# Formation energy, band gap and volume per atom for a set of crystals that contain barium

Calculations with PBE in Quantum ESPRESSO gave the formation energy, band gap and volume per atom of the 12 crystals that contain barium in this table. The mean atomic mass follows directly from the formula and is not a calculated value.

| crystal | structure | formation energy (eV/atom) | mean atomic mass (u) | band gap (eV) | volume per atom (Å³) |
|---|---|---|---|---|---|
| BaSrF4 | Fd-3m | -3.89 | 50.2 | 6.4 | 18.6 |
| BaSrZr2O6 | Pmn2_1 | -3.28 | 50.3 | 3.5 | 14.7 |
| BaSrZrHfO6 | Pmmm | -3.31 | 59.1 | 3.4 | 14.7 |
| Ba3CaS4 | Pm-3m | -2.05 | 72.5 | 2.2 | 31.3 |
| BaBi2 | P6/mmm | -0.60 | 185.1 | 0.0 | 39.9 |
| Ba2LaCu3O7 | Pmmm | -1.79 | 55.1 | 0.0 | 14.2 |
| Ba2InReO6 | Fm-3m | -2.10 | 67.2 | 0.0 | 14.4 |
| BaSnSO6 | F-43m | -1.10 | 42.7 | 0.0 | 12.6 |
| BaYO3 | Imma | -2.71 | 54.8 | 0.0 | 17.2 |
| BaSrPtO4 | I4mm | -1.81 | 69.1 | 0.0 | 15.2 |
| BaCu3Ru4O12 | Im-3 | -1.02 | 46.2 | 0.0 | 10.7 |
| BaCa2PbS | P4/mmm | -1.03 | 91.3 | 0.0 | 35.3 |

As a tendency, the mean atomic mass is higher where the volume per atom is larger. The tendency does not hold for BaSrF4 against Ba2InReO6. With a volume per atom of 18.6 Å³ against 14.4 Å³, BaSrF4 still has a mean atomic mass of 50.2 u, which is lower than the 67.2 u of Ba2InReO6.